# Films with (100) faces compared by surface energy and work function

For 12 films with (100) faces we tabulate the surface energy and work function. These are computed results, obtained with PBEsol using SIESTA 5.4.2.

| crystal | crystal structure | film | surface energy (J/m²) | work function (eV) |
|---|---|---|---|---|
| Zr2Ti2NbN5(100) | C2/m | 17.9 Å | 2.91 | 3.2 |
| NbWSi4(100) | Cmmm | 6.8 Å | 2.51 | 4.1 |
| Al3NiPtRh(100) | Amm2 | 8.5 Å | 1.65 | 4.7 |
| Ba3LaAs2(100) | Immm | 7.0 Å | 0.64 | 1.3 |
| RuAsP(100) | Pmn2_1 | 7.3 Å | 1.89 | 4.4 |
| BaAl4(100) | I4/mmm | 13.6 Å | 0.95 | 3.1 |
| RuAsN(100) | Pmn2_1 | 7.1 Å | 1.74 | 4.3 |
| SrZnAu5(100) | I-4m2 | 7.1 Å | 1.34 | 4.3 |
| TiVO4(100) | I-4m2 | 5.6 Å | 0.75 | 4.6 |
| TiCd(100) | P4/nmm | 7.2 Å | 1.81 | 3.2 |
| ZrAl3(100) | I4/mmm | 4.0 Å | 1.96 | 3.7 |
| SrFePdGe2(100) | I-4m2 | 8.5 Å | 1.32 | 3.6 |

For the surface energy, the extremes are Zr2Ti2NbN5(100) (2.91 J/m²) and Ba3LaAs2(100) (0.64 J/m²), the former being the highest and the latter the lowest. Knowing the work function of a crystal here tells us little about its surface energy.